# Computed volumes per atom for crystals that contain germanium

The table lists the volumes per atom of 14 crystals that contain germanium, as calculated with MACE-MPA-0 in MACE. The mean atomic mass is derived from the chemical formula rather than from the calculations.

| crystal | structure | mean atomic mass (u) | volume per atom (Å³) |
|---|---|---|---|
| SiGe5Sn4 | Imm2 | 86.6 | 27.4 |
| CuGeSbSe | R3m | 84.2 | 25.3 |
| Co4PtGe | P-6m2 | 83.9 | 12.5 |
| ZrHfSiGeSe8 | I-4 | 83.5 | 23.0 |
| CeFeCoGe2 | I-4m2 | 80.0 | 16.5 |
| Si3Ge2Sn3 | R3m | 73.2 | 26.3 |
| Si5Ge6Pb | P3m1 | 65.3 | 23.3 |
| GePbS2O2 | Cmmm | 62.7 | 17.5 |
| Si3Ge5 | Pmm2 | 55.9 | 22.1 |
| Si5GeSn2C2 | Cm | 47.4 | 18.8 |
| HfTiGe2O6 | Pmm2 | 46.8 | 13.6 |
| Cu4SiGeO8 | P3m1 | 34.5 | 11.0 |
| Mg2GeS2O2 | Cm | 31.1 | 15.7 |
| Si2GeN4 | Pm | 26.4 | 11.2 |

Of the listed crystals, SiGe5Sn4 has the largest volume per atom, at 27.4 Å³, and Cu4SiGeO8 the smallest, at 11.0 Å³. Where the volume per atom is larger, the mean atomic mass is usually higher too.

Not all crystals follow this pattern. For Si3Ge5, the volume per atom is 22.1 Å³ and thus larger than the 12.5 Å³ of Co4PtGe, while the mean atomic mass of Si3Ge5 (55.9 u) is lower than that of Co4PtGe (83.9 u). The mean volume per atom is 24.2 Å³ for the 3 crystals that contain tin and 17.4 Å³ for all others.